Calculated values of electron affinity, mean nearest-neighbour distance, ionisation energy and minimum direct gap are given below for 9 films with (110) faces. All calculations were performed with PBE in GPAW 26.7.0.

```
crystal        crystal structure                    film  electron affinity (eV)  mean nearest-neighbour distance (Å)  ionisation energy (eV)  minimum direct gap (eV)
BaS(110)               rock salt                   6.8 Å                    2.29                               3.1449                   3.468                    1.181
PbSe(110)              rock salt                  13.2 Å                    3.75                               2.8997                   4.677                    0.950
GaAs(110)            zinc blende                   6.1 Å                    4.66                               2.4877                   5.025                    0.971
CdGeAs2(110)               I-42d                   6.4 Å                    4.61                               2.4886                   5.078                    0.561
CdS(110)                       –  15 Å, S at the surface                    4.56                               2.5246                   5.978                    1.414
NaCl(110)              rock salt                  14.1 Å                    1.95                               2.7808                   6.263                    4.311
Cs2PbCl6(110)              Fm-3m                   3.8 Å                    5.29                               2.7901                   7.088                    1.809
BiVO4(110)              I4_1/amd                  10.5 Å                    5.13                               1.8174                   7.659                    2.571
Cs2GeF6(110)               Fm-3m                   9.7 Å                    2.23                               2.1316                   8.036                    5.810
```

The largest mean nearest-neighbour distance in the table is found for BaS(110) (3.1449 Å), the smallest for BiVO4(110) (1.8174 Å). Where the mean nearest-neighbour distance is larger, the ionisation energy is usually lower. Not all crystals follow this pattern. For Cs2PbCl6(110), the mean nearest-neighbour distance is 2.7901 Å and thus larger than the 2.4877 Å of GaAs(110), while the ionisation energy of Cs2PbCl6(110) (7.088 eV) is higher than that of GaAs(110) (5.025 eV). Another exception is found for NaCl(110) and CdGeAs2(110). Although NaCl(110) has the larger mean nearest-neighbour distance (2.7808 Å against 2.4886 Å), its ionisation energy of 6.263 eV is higher than that of CdGeAs2(110) (5.078 eV).